For 10 crystals that contain silicon, bulk modulus and Young's modulus were calculated with PET-OMat-S in UPET. The table sums up what came out. One caveat: not all of these crystals are known to be makeable, and calculations of this kind do not settle that. Some are paper-only.

| crystal | bulk modulus (GPa) | Young's modulus (GPa) |
|---|---|---|
| Pd4Ir4Si5Ge3 (Pm) | 162.46 | 179.00 |
| Pd8Si3Ge (Pm) | 161.57 | 105.84 |
| Fe2Co4AgSi (R-3m) | 183.08 | 202.16 |
| Ni2PtIrSi3Ge (Pm) | 171.23 | 200.60 |
| TaSi2 (Fddd) | 179.06 | 299.44 |
| Si5C (Imm2) | 109.94 | 181.34 |
| Ni2Pd2Ir4Si5Ge3 (Pm) | 166.44 | 179.51 |
| Ti2VSi (P4/mmm) | 140.58 | 111.12 |
| NiPd3Ir4Si5Ge3 (Pm) | 164.25 | 180.44 |
| SiO2 (R32) | 64.73 | 72.69 |

- Of all the crystals listed, Fe2Co4AgSi has the highest bulk modulus (183.08 GPa) and SiO2 the lowest (64.73 GPa).
- In most cases a higher Young's modulus goes along with a higher bulk modulus.
- Si5C and Pd4Ir4Si5Ge3 are a case where it does not hold. Si5C has 181.34 GPa for Young's modulus and Pd4Ir4Si5Ge3 has 179.00 GPa, yet the bulk modulus of Si5C is lower, at 109.94 GPa against 162.46 GPa.
- Si5C and Ni2Pd2Ir4Si5Ge3 have nearly the same Young's modulus (181.34 GPa and 179.51 GPa), but their values for bulk modulus differ clearly: 109.94 GPa against 166.44 GPa.